# Computed band gaps of crystals of space group Fd-3m that contain oxygen

Calculations with TPSS in VASP give the band gaps of 8 crystals of space group Fd-3m that contain oxygen. The table collects the results. Each structure had first been relaxed with a different method, PBEsol. The mean atomic mass is not a result of the calculations. It follows directly from the formula.

| crystal | mean atomic mass (u) | band gap (eV) |
|---|---|---|
| Ta2Cd2O7 | 63.5 | 2.2 |
| Nb2Cd2O7 | 47.5 | 2.1 |
| V2Cd2O7 | 39.9 | 1.5 |
| Cd2Sb2O7 | 52.8 | 0.7 |
| CsRu2O6 | 47.9 | 0.0 |
| Fe3O4 | 33.1 | 0.0 |
| CsOs2O6 | 67.7 | 0.0 |
| CsRe2O6 | 66.8 | 0.0 |

For these crystals, the band gap and the mean atomic mass appear to be unrelated. A single element changes in the series V2Cd2O7 1.5 eV, Nb2Cd2O7 2.1 eV, Ta2Cd2O7 2.2 eV, each time to the one below it. The band gap goes up each time. We may divide the table into two groups. The 4 crystals that contain cadmium have a mean band gap of 1.6 eV. The others have one of 0.0 eV.